Worked example: work function, density of states near the Fermi level and mean nearest-neighbour distance of films that contain titanium

Below are 9 films that contain titanium. For each one the work function, density of states near the Fermi level and mean nearest-neighbour distance were calculated with LDA, using SIESTA 5.4.2.

\begin{tabular}{lrrrrr}
\hline
crystal & crystal structure & film & work function (eV) & DOS within 0.2 eV of the Fermi level (states/eV per atom) & mean nearest-neighbour distance (Å) \\
\hline
TiN(110) & rock salt & 10.4 Å & 3.142 & 0.4 & 2.0343 \\
TiNbNi2Si4(100) & – & 8 Å, Nb at the surface & 4.466 & 0.5 & 2.3704 \\
TiRu(110) & – & 9 Å, Ru at the surface & 4.483 & 0.7 & 2.5600 \\
Ti3Si2Ge10(001) & – & 11 Å, Si at the surface & 4.836 & 0.4 & 2.5615 \\
Ti2Cr3Mo5(010) & – & 11 Å, Ti at the surface & 4.471 & 0.9 & 2.5652 \\
Ti2IrRu(110) & – & 9 Å, Ir at the surface & 4.451 & 0.5 & 2.5716 \\
TiGaSb(100) & Fdd2 & 5.3 Å & 4.528 & 0.8 & 2.5878 \\
Ti2Al3Pt3(111) & – & 9 Å, Pt at the surface & 4.415 & 0.7 & 2.6056 \\
Ti2Zn(001) & – & 11 Å, Ti at the surface & 3.377 & 1.3 & 2.6663 \\
\hline
\end{tabular}

The mean nearest-neighbour distance and the density of states near the Fermi level mostly rise together. A crystal with a larger mean nearest-neighbour distance usually has a higher density of states near the Fermi level. Compare Ti2Al3Pt3(111) and Ti2Cr3Mo5(010). The mean nearest-neighbour distance is larger for Ti2Al3Pt3(111), 2.6056 Å against 2.5652 Å. Still, the density of states near the Fermi level of Ti2Al3Pt3(111) is lower, 0.7 states/eV per atom against 0.9 states/eV per atom. Ti3Si2Ge10(001) and Ti2Cr3Mo5(010) have nearly the same mean nearest-neighbour distance, 2.5615 Å and 2.5652 Å. Their density of states near the Fermi level differs clearly: 0.4 states/eV per atom against 0.9 states/eV per atom.